These are calculated values, not measured ones: mean nearest-neighbour distance and surface energy for 10 films that contain phosphorus, computed with PET-OMat-S using UPET.

| crystal | crystal structure | film | mean nearest-neighbour distance (Å) | surface energy (J/m²) |
|---|---|---|---|---|
| LiFeP(100) | P4/nmm | 5.5 Å | 2.2978 | 1.503 |
| K4HgP2(11-20) | R-3m | 8.4 Å | 2.8653 | 0.265 |
| AlGa3As2P2(11-20) | R3m | 7.9 Å | 2.3983 | 0.662 |
| LaIrP(110) | I4_1md | 4.4 Å | 2.4562 | 1.015 |
| GaIn4P5(11-20) | R3m | 8.2 Å | 2.4964 | 0.564 |
| Al2AsP(11-20) | P3m1 | 5.9 Å | 2.3721 | 0.736 |
| Li2AuP(0001) | P6_3/mmc | 3.9 Å | 2.5010 | 0.402 |
| MgGeAsP(11-20) | R3m | 6.0 Å | 2.4131 | 0.397 |
| Al2InAs2P(100) | Imm2 | 8.2 Å | 2.4469 | 0.639 |
| AlGa4P5(11-20) | R3m | 7.7 Å | 2.3554 | 0.769 |

There is a tendency for the mean nearest-neighbour distance to be smaller where the surface energy is higher. LaIrP(110) has a higher surface energy than AlGa3As2P2(11-20) (1.015 J/m² vs. 0.662 J/m²), yet the mean nearest-neighbour distance of LaIrP(110) is larger: 2.4562 Å vs. 2.3983 Å. LiFeP(100) sits at the low end with a mean nearest-neighbour distance of 2.2978 Å, and K4HgP2(11-20) at the high end with 2.8653 Å.